In the following table I have gathered the density and mean nearest-neighbour distance of 13 crystals that contain indium, which were obtained from r2SCAN calculations carried out in VASP. The column for mean atomic mass follows from the formula alone and is therefore not a calculated result.

```
crystal       structure  mean atomic mass (u)  density (g/cm³)  mean nearest-neighbour distance (Å)
InMo             P4/nmm                   105              9.3                               2.7927
Sc2InB2N5          Immm                    30              4.9                               1.9087
InCu             P4/mmm                    89              8.7                               2.8318
Al7InN8            Cmmm                    26              4.9                               1.9911
AlIn2N3            Imm2                    50              6.0                               1.9810
Al5In3N8           P3m1                    37              5.0                               1.9367
Al7InAs8          P-3m1                    56              5.0                               2.6178
LiInO              C2/m                    46              4.7                               2.0159
Al3InAg4Te8          C2                   103              5.4                               2.6838
AlIn4As5            R3m                    86              5.2                               2.5827
InGe4Bi3Te10         Pm                   128              6.4                               2.8343
AlGa2InPN3           Cm                    44              5.2                               2.0207
Na2InH4ClO4      P4/nmm                    22              2.8                               1.4065
```

The mean nearest-neighbour distance ranges from 1.4065 Å for Na2InH4ClO4, which has the smallest mean nearest-neighbour distance, up to 2.8343 Å for InGe4Bi3Te10, which has the largest mean nearest-neighbour distance. The mean nearest-neighbour distance and the mean atomic mass appear to be linked, since a larger mean nearest-neighbour distance generally comes with a higher mean atomic mass in this set. One exception can be seen when comparing Al7InN8 with Al5In3N8. Although Al7InN8 has the larger mean nearest-neighbour distance (1.9911 Å against 1.9367 Å), its mean atomic mass of 26 u is lower than that of Al5In3N8, which is 37 u. Another case that goes against the trend involves AlGa2InPN3 and AlIn2N3, where the mean nearest-neighbour distance of AlGa2InPN3 (2.0207 Å) is larger than that of AlIn2N3 (1.9810 Å), while the mean atomic mass of AlGa2InPN3, at 44 u, is lower than that of AlIn2N3, at 50 u.